# Results for films that contain chlorine: minimum direct gap, electron affinity and ionisation energy

The following table contains calculated values of the minimum direct gap, electron affinity and ionisation energy for 11 films that contain chlorine. The calculations were performed in GPAW 26.7.0 with PBE0@PBE. Prior to these calculations, all structures were relaxed with r2SCAN.

\begin{tabular}{lrrrrr}
\hline
crystal & crystal structure & film & minimum direct gap (eV) & electron affinity (eV) & ionisation energy (eV) \\
\hline
AgCl(001) & rock salt & 5.4 Å & 4.588 & 3.73 & 7.35 \\
Cs2TeCl6(111) & Fm-3m & 18.1 Å & 4.272 & 2.70 & 6.91 \\
CsClO4(001) & F-43m & 16.2 Å & 8.094 & 0.68 & 8.77 \\
Li3ICl2(110) & I4/mmm & 13.7 Å & 6.575 & 0.94 & 7.30 \\
KClO3(010) & P2\_1/m & 5.6 Å & 7.756 & 0.69 & 8.37 \\
BaCl2(001) & Pnma & 9.4 Å & 7.263 & 0.99 & 8.25 \\
Na3BrCl2(110) & I4/mmm & 5.7 Å & 6.762 & 1.27 & 8.01 \\
KCl(110) & CsCl type & 10.6 Å & 6.246 & 0.72 & 6.96 \\
RbK2Cl3(010) & Immm & 12.7 Å & 6.872 & 0.67 & 7.54 \\
NaCl(001) & rock salt & 14.0 Å & 7.165 & 0.97 & 8.14 \\
Rb2SnCl6(111) & Fm-3m & 17.5 Å & 4.765 & 3.51 & 8.27 \\
\hline
\end{tabular}

The minimum direct gap ranges from 4.272 eV for Cs2TeCl6(111) to 8.094 eV for CsClO4(001). The data indicate that ionisation energy and minimum direct gap tend to increase together. A higher ionisation energy is mostly accompanied by a larger minimum direct gap. The tendency is not followed by Rb2SnCl6(111) and RbK2Cl3(010). Here Rb2SnCl6(111) has the higher ionisation energy, 8.27 eV compared with 7.54 eV, while its minimum direct gap of 4.765 eV is smaller than the value of 6.872 eV for RbK2Cl3(010). A close match in ionisation energy does not imply a close match in minimum direct gap. The ionisation energy of BaCl2(001) is 8.25 eV and that of Rb2SnCl6(111) is 8.27 eV, while the corresponding minimum direct gaps are 7.263 eV and 4.765 eV.